# Gold-doped crystals: density of states near the Fermi level and maximum atomic spin moment

Calculated density of states near the Fermi level and maximum atomic spin moment of 17 gold-doped crystals. Method PBE, program VASP.

```
crystal      crystal structure                                                               defect  DOS within 0.4 eV of the Fermi level (states/eV per atom)  max. spin moment of an atom (μB)
MgTiSnTe4                    –                                    Au-doped, sheet, cell of 28 atoms                                                       0.55                              0.29
Al3CoNiPt                 C2/m                                           Au-doped, cell of 24 atoms                                                       0.52                              0.51
Ti2MnFe                 P4/mmm  Au-doped, +1.5% biaxial strain in the (001) plane, cell of 32 atoms                                                       0.70                              0.68
Ni2Pd                   I4/mmm                                           Au-doped, cell of 27 atoms                                                       1.48                              0.76
NiPd5                    P-3m1                                           Au-doped, cell of 24 atoms                                                       1.45                              0.93
Co                         fcc                                           Au-doped, cell of 27 atoms                                                       1.11                              1.70
Fe7Ni                    Im-3m                                           Au-doped, cell of 32 atoms                                                       0.92                              2.59
Fe3Co2Ni                P4/mmm                                           Au-doped, cell of 24 atoms                                                       0.88                              2.73
FePd                      R-3m                                           Au-doped, cell of 32 atoms                                                       0.97                              2.92
Fe2Co2Ni3Pt               P4mm                                           Au-doped, cell of 32 atoms                                                       0.85                              2.96
FeRu2Si                Heusler                                           Au-doped, cell of 32 atoms                                                       0.71                              3.03
FePt3                   P4/mmm                                           Au-doped, cell of 32 atoms                                                       0.98                              3.30
MnZn                 CsCl type                                           Au-doped, cell of 32 atoms                                                       0.60                              3.40
MnFeNi5Pt                 Pmm2                                           Au-doped, cell of 32 atoms                                                       0.78                              3.51
MnNiSb            half-Heusler                                           Au-doped, cell of 24 atoms                                                       0.29                              3.79
MnPt3               Cu3Au type                                           Au-doped, cell of 32 atoms                                                       0.88                              3.80
MnO                  rock salt                                           Au-doped, cell of 32 atoms                                                       0.33                              4.46
```

No clear link between maximum atomic spin moment and density of states near the Fermi level appears here. Despite close maximum atomic spin moment values of 3.79 μB and 3.80 μB, Au-doped MnNiSb and Au-doped MnPt3 differ clearly in density of states near the Fermi level: 0.29 states/eV per atom and 0.88 states/eV per atom.